Computed Poisson's ratio and transverse speed of sound for a set of crystals of two elements

The table lists the Poisson's ratio and transverse speed of sound of 13 crystals of two elements, calculated with PBE in SIESTA 5.4.2. Mean atomic mass comes from the formula alone, not from the calculations.

| crystal | structure | mean atomic mass (u) | Poisson's ratio | transverse speed of sound (km/s) |
|---|---|---|---|---|
| LuIn3 | Cu3Au type | 129.86 | 0.315 | 1.645 |
| SnF2 | fluorite | 52.24 | 0.399 | 1.742 |
| AgPd3 | Cu3Au type | 106.78 | 0.365 | 1.947 |
| ZrH2 | I4/mmm | 31.08 | 0.394 | 2.341 |
| ZnS | zinc blende | 48.72 | 0.324 | 2.422 |
| ScRu | CsCl type | 73.01 | 0.335 | 2.709 |
| FeIr3 | Cu3Au type | 158.13 | 0.280 | 2.710 |
| AlW3 | Pm-3n | 144.63 | 0.265 | 3.041 |
| TaIr3 | Cu3Au type | 189.40 | 0.241 | 3.143 |
| Li3As | P6_3/mmc | 23.94 | 0.150 | 3.638 |
| HfC | rock salt | 95.25 | 0.198 | 3.822 |
| OsO3 | ReO3 type | 59.56 | 0.279 | 4.039 |
| Si3Ge | P3m1 | 39.22 | 0.209 | 4.342 |

The highest transverse speed of sound in the table belongs to Si3Ge (4.342 km/s), the lowest to LuIn3 (1.645 km/s). As a rule, a higher transverse speed of sound goes with a lower Poisson's ratio, though not in every case. ZrH2 goes against this: its transverse speed of sound is higher than that of LuIn3 (2.341 km/s against 1.645 km/s), yet its Poisson's ratio is higher (0.394 against 0.315). OsO3 and TaIr3 also break the trend. OsO3 has the higher transverse speed of sound, 4.039 km/s against 3.143 km/s, yet its Poisson's ratio is higher than that of TaIr3, 0.279 against 0.241.